**Calculated values of electronic permittivity and band gap for crystals that contain nitrogen**

For 7 crystals that contain nitrogen, the table gives the electronic permittivity and band gap as we calculate them with PBE+D3(BJ), using VASP 6.6.1. The crystal structures come from an earlier relaxation with PBEsol. We add the mean atomic mass from the formula. It is not a result of the calculations.

```
crystal            mean atomic mass (u)  electronic relative permittivity  band gap (eV)
LiH2N (Fddd)                        5.7                               2.7           3.37
Al2GaInN4 (P-42m)                  36.8                               5.6           1.94
Si3N4 (I-43d)                      20.0                               4.7           4.10
Si3N4 (P6_3/m)                     20.0                               4.2           4.31
NaLiH4N2 (Fdd2)                     7.7                               2.7           2.29
NaH2N (Fddd)                        9.8                               2.6           1.96
Si3N4 (Fd-3m)                      20.0                               5.2           3.40
```

- Al2GaInN4 has the highest electronic permittivity in the table, 5.6, and NaH2N has the lowest electronic permittivity, 2.6.
- We see mean atomic mass and electronic permittivity move together in most rows: a crystal with a higher mean atomic mass usually has a higher electronic permittivity.
- NaH2N and LiH2N go against this tendency. The mean atomic mass of NaH2N is higher (9.8 u against 5.7 u), yet its electronic permittivity is lower (2.6 against 2.7).
- Among the crystals that contain hydrogen, 3 in all, the mean electronic permittivity is 2.7. For the rest it is 4.9.

With PBE+D3(BJ), calculated band gaps tend to fall below measured values.